Crystals that contain carbon and their minimum optical phonon frequency, maximum zone-centre phonon frequency without LO shift and density

Below are 11 crystals that contain carbon. Their minimum optical phonon frequency, maximum zone-centre phonon frequency without LO shift and density were calculated with PBEsol. The program was GPAW 26.7.0. The mean atomic mass comes from the formula alone. No calculation was needed for it.

| crystal | min. optical phonon at Γ (cm⁻¹) | max. phonon at Γ, no LO shift (cm⁻¹) | density (g/cm³) | mean atomic mass (u) |
|---|---|---|---|---|
| In2CS (R3m) | 66.21 | 533.1 | 5.5 | 68.4 |
| TiAlMo2C2 (P6_3/mmc) | 69.90 | 725.2 | 6.8 | 48.5 |
| Si3GeSnC3 (P3m1) | 70.65 | 803.3 | 4.6 | 39.0 |
| Ta3MoC4 (Pmmm) | 74.62 | 694.8 | 13.2 | 85.9 |
| Lu3TlC (Pm-3m) | 78.89 | 392.2 | 11.8 | 148.3 |
| Si4SnC5 (P3m1) | 99.74 | 921.0 | 4.2 | 29.1 |
| Y3InC (Pm-3m) | 99.86 | 310.1 | 5.7 | 78.7 |
| YRh3C (Pm-3m) | 110.25 | 358.8 | 9.6 | 81.9 |
| SiC2 (P3m1) | 221.96 | 1118.5 | 3.2 | 17.4 |
| GeSiC2 (P-4m2) | 279.58 | 782.7 | 4.6 | 31.2 |
| NbC (WC type) | 505.28 | 518.3 | 7.7 | 52.5 |

Ta3MoC4 has the highest density, with 13.2 g/cm³. SiC2 has the lowest, with 3.2 g/cm³. Crystals with a higher density mostly have a higher mean atomic mass as well. Compare TiAlMo2C2 with In2CS. TiAlMo2C2 has a density of 6.8 g/cm³, In2CS one of 5.5 g/cm³. Still, TiAlMo2C2 has a lower mean atomic mass, with 48.5 u against 68.4 u. Compare In2CS with TiAlMo2C2. In2CS has the heavier atoms. But its volume per atom is 20.48 Å³, while that of TiAlMo2C2 is 11.89 Å³. Because density is mass over volume, the larger volume makes In2CS the less dense crystal. Group the crystals by whether they contain silicon. There are 4 that do, with a mean density of 4.2 g/cm³. The others have a mean density of 8.6 g/cm³.